### Table of outward shift of the neighbours, maximum shift of a host atom and maximum gap near the Fermi level for point defects in crystals that contain arsenic

The outward shift of the neighbours, maximum shift of a host atom and maximum gap near the Fermi level of 8 point defects in crystals that contain arsenic were calculated with r2SCAN, using VASP, and are collected in the table.

| crystal | crystal structure | defect | mean outward shift of neighbours (Å) | max. shift of a host atom (Å) | max. gap near the Fermi level (eV) |
|---|---|---|---|---|---|
| Al3AsPN | Imm2 | Al-on-P antisite, cell of 30 atoms | 0.16 | 0.3 | 0.49 |
| Al2SbAs | R3m | Sb-on-Al antisite (next to 3 As and 1 Sb), cell of 28 atoms | 0.26 | 0.3 | 0.82 |
| Ga5As3P2 | Imm2 | Ga-on-P antisite, cell of 30 atoms | 0.04 | 0.1 | 0.90 |
| NaZnAs | P4/nmm | Na vacancy, cell of 23 atoms | -0.05 | 0.1 | 0.96 |
| SrCaAsI | Pmm2 | Ca vacancy, cell of 31 atoms | 2.50 | 2.5 | 1.13 |
| AlGa2As3 | Cmc2_1 | Ga vacancy, cell of 35 atoms | -0.12 | 0.1 | 1.22 |
| AlGa4AsP4 | Cm | Ga vacancy (site 3 of 4), cell of 29 atoms | -0.08 | 0.1 | 1.74 |
| BAsO4 | I-4 | As vacancy, cell of 29 atoms | -0.30 | 1.0 | 2.99 |

The maximum gap near the Fermi level tends to fall as the outward shift of the neighbours rises. The tendency does not hold for the Ca vacancy in SrCaAsI and the Al-on-P antisite in Al3AsPN. Although the Ca vacancy in SrCaAsI has the larger outward shift of the neighbours of the two (2.50 Å, 0.16 Å), its maximum gap near the Fermi level of 1.13 eV is larger than the 0.49 eV of the Al-on-P antisite in Al3AsPN.